This table covers 10 films with (0001) faces that contain oxygen. For each of them it gives the band gap and electron affinity. The values come from LDA calculations run in GPAW. The geometries come from a prior relaxation with PBEsol.

| crystal | crystal structure | film | band gap (eV) | electron affinity (eV) |
|---|---|---|---|---|
| Al5InO9(0001) | – | 13 Å, In at the surface | 2.026 | 2.81 |
| GeO2(0001) | P3_121 | 7.6 Å | 2.711 | 5.79 |
| YIn3O6(0001) | – | 10 Å, Y at the surface | 1.832 | 2.33 |
| SiO2(0001) | P3_221 | 5.5 Å | 3.624 | 4.64 |
| Ga2O3(0001) | R-3c | 4.5 Å | 2.421 | 4.12 |
| In2O3(0001) | – | 10 Å, In at the surface | 1.403 | 5.64 |
| Y2O3(0001) | P-3m1 | 11.6 Å | 4.158 | 2.56 |
| Al5GaO9(0001) | – | 13 Å, Ga at the surface | 4.018 | 2.62 |
| Al2O3(0001) | R-3c | 6.5 Å | 5.179 | 2.33 |
| ScAl5O9(0001) | – | 13 Å, Sc at the surface | 1.974 | 1.24 |

The electron affinities and the band gaps of these crystals appear unrelated. Al2O3(0001) has the largest band gap of the table, 5.179 eV. In2O3(0001) has the smallest, 1.403 eV. The 3 crystals that contain indium have a mean band gap of 1.754 eV. The others have a mean of 3.441 eV.